The table below lists the change in volume per atom and distance to the site's neighbours of 8 point defects in crystals that contain molybdenum, all calculated with PET-OMat-S+D3(BJ) in UPET.

```
crystal,crystal structure,defect,change in volume (%),mean distance to neighbours (Å)
Mo4SeS7,Cm,14.3% Cl,0.04,2.48
WMoTe2S2,P3m1,25% Cl,0.74,2.55
WMoSe2S2,P3m1,25% Sb,1.95,2.86
Mo2SeS3,Pmm2,"Sb-doped, cell of 24 atoms",1.11,2.75
Mo2Se3S,P3m1,"Br-doped, cell of 24 atoms",1.55,2.59
Mo3SeS5,Cm,10% Cl,0.58,2.48
W2Mo3Se7S3,Cm,"P-doped, cell of 30 atoms",-0.32,2.44
W2Mo2Se5S3,P3m1,"Sb-doped, cell of 36 atoms",1.93,2.74
```

The change in volume per atom ranges from -0.32 % for P-doped W2Mo3Se7S3 up to 1.95 % for WMoSe2S2 with 25% Sb. As a rule of thumb for this table, a larger distance to the site's neighbours goes along with a larger change in volume per atom, though not in every case. Sb-doped Mo2SeS3 and Br-doped Mo2Se3S break the pattern: Sb-doped Mo2SeS3 has the larger distance to the site's neighbours of the two (2.75 Å versus 2.59 Å), and still its change in volume per atom (1.11 %) is smaller than that of Br-doped Mo2Se3S (1.55 %).